The values in this table come from PBE calculations in FLEUR and cover the net spin moment per atom, degree of spin polarisation near the Fermi level and density of states near the Fermi level of 9 crystals that contain tellurium. The crystal structures come from a prior relaxation with PBEsol. Unlike the other columns, the mean atomic mass requires no calculation beyond the formula.

```
crystal  structure  net moment per atom (μB)  mean atomic mass (u)  degree of spin polarisation (%)  DOS within 0.2 eV of the Fermi level (states/eV per atom)
Nd2TeO2      P-3m1                       1.2                 89.62                              100                                                        4.8
DyScTe2       R-3m                       1.1                115.66                               88                                                        4.3
CsNdTe2       R-3m                       0.8                133.09                              100                                                        4.0
KNdTe2        R-3m                       0.8                109.63                              100                                                        1.3
VBiTe4        C2/m                       0.2                128.39                               42                                                        0.8
Fe2TeO        R-3m                       1.5                 63.82                               49                                                        0.8
MnCoTe2      P-3m1                       0.7                 92.27                                7                                                        0.7
CrTe     NiAs type                       1.7                 89.80                               39                                                        0.7
CrFeTe2      P-3m1                       1.0                 90.76                               75                                                        0.5
```

The highest density of states near the Fermi level belongs to Nd2TeO2 (4.8 states/eV per atom), the lowest to CrFeTe2 (0.5 states/eV per atom). The table shows a tendency for the density of states near the Fermi level to increase along with the degree of spin polarisation near the Fermi level. Counter to this tendency, the density of states near the Fermi level of KNdTe2 (1.3 states/eV per atom) is lower than that of DyScTe2 (4.3 states/eV per atom), even though the degree of spin polarisation near the Fermi level of KNdTe2 is higher (100 % vs 88 %). For the 3 crystals that contain neodymium, the mean density of states near the Fermi level comes to 3.4 states/eV per atom. The remaining crystals average 1.3 states/eV per atom.